### Results for crystals that contain niobium: mean nearest-neighbour distance and effective electron mass

Listed below are the mean nearest-neighbour distance and effective electron mass of 12 crystals that contain niobium. All values were calculated at the PBEsol level, with VASP 6.6.1 used throughout.

```
crystal      structure  mean nearest-neighbour distance (Å)  electron mass (mₑ)
ScNbS4             I-4                               2.2996                 1.6
NbAlSi2O8        I-4m2                               1.6850                 1.4
Li3NbTe3Se         R3m                               2.5356                 1.3
NbAlO4        P2_12_12                               1.9173                 1.2
TaNb3Al4O16       Immm                               1.9402                 0.9
TaNbV2O10           Pm                               1.8155                 0.8
TaNbO5              Cm                               1.8832                 0.7
Rb2KTaNb2O9       P3m1                               2.0909                 0.6
Ca2NbBiO6         I4/m                               2.1050                 0.6
NaCaHfNbO6       F-43m                               2.1462                 0.5
Ba3TaNbO8          R3m                               2.0314                 0.4
Nb2Fe2SbAs       P-4m2                               2.4882                 0.3
```

No systematic dependence of the mean nearest-neighbour distance on the effective electron mass can be discerned from these data. Of all entries, Li3NbTe3Se has the largest mean nearest-neighbour distance and NbAlSi2O8 the smallest, with 2.5356 Å and 1.6850 Å respectively.